For this table I ran VASP with PBE on 10 crystals of space group Pm-3m that contain germanium and took their lattice parameter a and density from the output. The mean atomic mass I list is simply worked out from the formula of each crystal. PBE usually gives volumes slightly larger than measured, and so densities slightly too low.

```
crystal   a (Å)  density (g/cm³)  mean atomic mass (u)
KNa3Ge   5.7726              1.5                    36
Ge3P5    5.1458              4.5                    47
Ge3P4    5.0477              4.4                    49
Ti3Ge2   4.6726              4.7                    58
Co4Ge    4.2787              6.5                    62
TiGe4    4.9049              4.8                    68
CsGe3Cl  5.3838              4.1                    77
PdGe     4.9367              7.4                    90
TaGe4    5.0414              6.1                    94
Pt3Ge5   5.2495             10.9                   119
```

There is a loose tendency for crystals with a higher density to have a higher mean atomic mass too. An exception I noticed is Ti3Ge2: its density of 4.7 g/cm³ is above the 4.1 g/cm³ of CsGe3Cl, but its mean atomic mass, 58 u, is lower than the 77 u I get for CsGe3Cl. CsGe3Cl is less dense than Ti3Ge2 even though its atoms are heavier, because they take up more room: 31.21 Å³ per atom against 20.40 Å³. Of all the crystals here, Pt3Ge5 has the highest density, 10.9 g/cm³, and KNa3Ge the lowest density, 1.5 g/cm³.